**Results for substitution energy, change in volume per atom and gap between filled and empty levels of point defects in crystals that contain hydrogen**

The table lists the substitution energy, change in volume per atom and gap between filled and empty levels of 6 point defects in crystals that contain hydrogen, as calculated with rev-vdW-DF2 in VASP.

```json
[
  {"crystal": "CdH2O2", "crystal structure": "P-3m1", "defect": "Ca-doped, cell of 45 atoms", "substitution energy (eV)": -4.488, "change in volume (%)": 0.754, "gap between filled and empty levels (eV)": 1.810},
  {"crystal": "PbHClO", "crystal structure": "Pnma", "defect": "Sb-doped, cell of 32 atoms", "substitution energy (eV)": 1.913, "change in volume (%)": 0.405, "gap between filled and empty levels (eV)": 0.523},
  {"crystal": "H6C6Br3N", "crystal structure": "P2_1/m", "defect": "S-doped, cell of 32 atoms", "substitution energy (eV)": 1.288, "change in volume (%)": -1.440, "gap between filled and empty levels (eV)": 0.407},
  {"crystal": "LiHO", "crystal structure": "P4/nmm", "defect": "Mn-doped, cell of 48 atoms", "substitution energy (eV)": 4.044, "change in volume (%)": 2.917, "gap between filled and empty levels (eV)": 0.258},
  {"crystal": "MnH2O2", "crystal structure": "C2/m", "defect": "Cu-doped, cell of 30 atoms", "substitution energy (eV)": 1.637, "change in volume (%)": -1.447, "gap between filled and empty levels (eV)": 0.019},
  {"crystal": "Li2CuAgH4O4", "crystal structure": "P2", "defect": "Mg-doped, cell of 24 atoms", "substitution energy (eV)": -0.277, "change in volume (%)": 3.609, "gap between filled and empty levels (eV)": 0.000}
]
```

The largest gap between filled and empty levels in the table is found for Ca-doped CdH2O2 (1.810 eV), the smallest for Mg-doped Li2CuAgH4O4 (0.000 eV). No consistent trend of the gap between filled and empty levels with the change in volume per atom could be identified in the table. The defect energies are calculated for neutral defects, with atoms exchanged with the pure elements.